Using PBE+D3(BJ) in the unnamed code, we calculated the volume per atom and effective electron mass of 10 crystals that contain oxygen, and the results are listed below.

| crystal | structure | volume per atom (Å³) | electron mass (mₑ) |
|---|---|---|---|
| LiH3CO3 | Pna2_1 | 9.57 | 3.178 |
| LiGeH3O3 | Pna2_1 | 10.03 | 1.034 |
| W3MoO8 | Imm2 | 11.53 | 0.647 |
| MgSnO2 | P2_1/m | 15.78 | 0.633 |
| CsRbO2 | Imm2 | 24.42 | 0.609 |
| Cs5RbO6 | Imm2 | 25.76 | 0.597 |
| KLiH2O2 | C2 | 12.64 | 0.547 |
| ZnSn2O3 | P2_1/m | 17.33 | 0.341 |
| ZnSn3O4 | Fmm2 | 17.10 | 0.316 |
| Bi2SCl2O | P-4m2 | 21.66 | 0.284 |

Of all entries, Cs5RbO6 has the largest volume per atom at 25.76 Å³, and LiH3CO3 has the smallest volume per atom at 9.57 Å³. There is a general tendency for the volume per atom to be smaller in crystals whose effective electron mass is larger. Counterexample: CsRbO2, effective electron mass 0.609 mₑ, volume per atom 24.42 Å³, against ZnSn3O4, effective electron mass 0.316 mₑ, volume per atom 17.10 Å³. The effective electron mass is larger for CsRbO2, the volume per atom larger. Another pair that does not follow the trend is Cs5RbO6 and ZnSn2O3. The larger effective electron mass belongs to Cs5RbO6, 0.597 mₑ against 0.341 mₑ, but Cs5RbO6 has the larger volume per atom, 25.76 Å³ against 17.33 Å³. Of the crystals listed, 3 contain hydrogen. Their mean volume per atom is 10.75 Å³, while the others have a mean of 19.08 Å³.